Using UPET 0.3.1 at the PET-OMat-S level, we calculated the minimum optical phonon frequencies of 10 crystals that contain carbon. The table summarizes the results. Unlike the other columns, the mean atomic mass comes directly from the formula, not from the calculations.

\begin{tabular}{lrrr}
\hline
crystal & structure & mean atomic mass (u) & min. optical phonon at Γ (cm⁻¹) \\
\hline
Zr3C2N & P-31m & 51.95 & 184 \\
Hf4AlGeC2 & P-6m2 & 104.70 & 54 \\
YIrC2 & Amm2 & 76.29 & 138 \\
Ti2Fe4PbC & R-3m & 67.29 & -293 \\
W2SiC & R-3m & 101.94 & 89 \\
NbV3C4 & Cmmm & 36.72 & 77 \\
BaB2C6 & Amm2 & 25.67 & -52 \\
Sn2C & antifluorite & 83.14 & -89 \\
Zr3Al2W3C4 & P-3m1 & 77.27 & 50 \\
SiC & P3m1 & 20.05 & 166 \\
\hline
\end{tabular}

The minimum optical phonon frequency and the mean atomic mass show no clear relation in this table.

Negative entries in the phonon table denote imaginary frequencies, which indicate that the structure is not stable in this form.